# Change in volume per atom and maximum atomic spin moment of tin-doped crystals

The change in volume per atom and maximum atomic spin moment in this table came from r2SCAN calculations run in VASP 6.6.1, one for each of the 8 tin-doped crystals.

<table>
<tr><th>crystal</th><th>crystal structure</th><th>defect</th><th>change in volume (%)</th><th>max. spin moment of an atom (μB)</th></tr>
<tr><td>BPO4</td><td>I-4</td><td>Sn-doped, cell of 30 atoms</td><td>6.1</td><td>0.149</td></tr>
<tr><td>MnGeO3</td><td>R-3</td><td>Sn-doped, cell of 40 atoms</td><td>2.0</td><td>4.514</td></tr>
<tr><td>BeTe</td><td>zinc blende</td><td>Sn-doped, cell of 54 atoms</td><td>0.1</td><td>0.496</td></tr>
<tr><td>MnGa2S4</td><td>I-4</td><td>Sn-doped, cell of 35 atoms</td><td>2.4</td><td>4.377</td></tr>
<tr><td>AlN</td><td>wurtzite</td><td>Sn-doped, cell of 48 atoms</td><td>2.4</td><td>0.181</td></tr>
<tr><td>ScAl2BiO6</td><td>R3</td><td>Sn-doped, cell of 40 atoms</td><td>-0.5</td><td>0.363</td></tr>
<tr><td>Na3Sb</td><td>P6_3/mmc</td><td>Sn-doped, cell of 24 atoms</td><td>0.9</td><td>0.232</td></tr>
<tr><td>MnAgPO4</td><td>P-1</td><td>Sn-doped, cell of 28 atoms</td><td>2.6</td><td>4.563</td></tr>
</table>

The largest maximum atomic spin moment in the table belonged to Sn-doped MnAgPO4 (4.563 μB), and the smallest maximum atomic spin moment belonged to Sn-doped BPO4 (0.149 μB). Here change in volume per atom did not follow maximum atomic spin moment in either direction in any clear way.